**Data on crystals that contain strontium: mean nearest-neighbour distance and band gap**

For each of 12 crystals that contain strontium, the table gives the mean nearest-neighbour distance and band gap as calculated with OFR2 in VASP.

```
crystal,structure,mean nearest-neighbour distance (Å),band gap (eV)
SrTiO3,cubic perovskite,2.11,1.96
Sr2CaS3,P-3m1,2.92,2.49
Sr2CaTe3,P-3m1,3.24,1.81
Sr3CaO4,Pm-3m,2.53,3.36
KSrHf2O6,P4/mmm,2.22,0.00
SrO,rock salt,2.57,3.31
SrO2,Cmcm,1.84,2.47
KSrTi2O6,P4/mmm,2.11,0.00
BaSrNbAlO6,F-43m,2.11,3.11
Sr2CaO3,P-3m1,2.49,3.37
Sr2CaSe3,P-3m1,3.03,2.27
SrCa3O4,Pm-3m,2.44,3.47
```

There is no evident connection here between mean nearest-neighbour distance and band gap. In the series Sr2CaO3 3.37 eV, Sr2CaS3 2.49 eV, Sr2CaSe3 2.27 eV, Sr2CaTe3 1.81 eV, the band gap falls at each step down the group.